# Density, formation energy and mean nearest-neighbour distance of crystals of three elements

This memo reports density, formation energy and mean nearest-neighbour distance for 7 crystals of three elements. All values come from PET-OMat-S calculations in UPET.

| crystal | density (g/cm³) | formation energy (eV/atom) | mean nearest-neighbour distance (Å) |
|---|---|---|---|
| Al2B3P5 (R3m) | 2.651 | -0.256 | 2.0690 |
| Al3Ga2P5 (R3m) | 2.985 | -0.546 | 2.3834 |
| TiVP2 (Imm2) | 4.638 | -0.906 | 2.4257 |
| BaPdS3 (P6_3/mmc) | 4.753 | -0.905 | 2.5990 |
| NdSmMg2 (Heusler) | 4.923 | -0.113 | 3.3501 |
| FeCoNi (C2/m) | 8.653 | -0.012 | 2.4806 |
| AuPd2Sn2 (P3m1) | 10.645 | -0.393 | 2.7252 |

The density ranges from 2.651 g/cm³ for Al2B3P5 up to 10.645 g/cm³ for AuPd2Sn2. The mean nearest-neighbour distance and the density mostly increase together across the table.

Compare BaPdS3 and FeCoNi. The mean nearest-neighbour distance of BaPdS3 is larger, 2.5990 Å against 2.4806 Å, yet its density of 4.753 g/cm³ is lower than the 8.653 g/cm³ of FeCoNi. Crystals that contain phosphorus, 3 in all, average 3.425 g/cm³ in density, against 7.244 g/cm³ for the remainder.